### Crystals that contain lanthanum: densities of states near the Fermi level

Here are calculated densities of states near the Fermi level for 11 crystals that contain lanthanum. The calculations were done with PBE in PySCF. The crystal structures were relaxed with PBEsol before these calculations. The mean atomic mass is not a calculated result. It follows from the formula.

```
crystal             DOS within 0.2 eV of the Fermi level (states/eV per atom)  mean atomic mass (u)
La3Tl (Cu3Au type)                                                        1.3                155.28
LaMg (CsCl type)                                                          1.0                 81.61
LaRu3Si2 (P6/mmm)                                                         0.9                 83.05
LaSi (Pnma)                                                               0.8                 83.50
LaIn2SiGe (I4mm)                                                          0.5                 93.85
LaCdCuPd (F-43m)                                                          0.5                105.32
LaRh3B2 (P6/mmm)                                                          0.5                 78.21
La3AlN (Pm-3m)                                                            0.5                 91.54
LaRu2Si2 (I4/mmm)                                                         0.4                 79.44
LaIr3B2 (P6/mmm)                                                          0.4                122.86
LaPd2Sb2 (P4/nmm)                                                         0.3                119.05
```

The highest density of states near the Fermi level in the table belongs to La3Tl (1.3 states/eV per atom), the lowest to LaPd2Sb2 (0.3 states/eV per atom). Between mean atomic mass and density of states near the Fermi level there is no clear pattern in this table.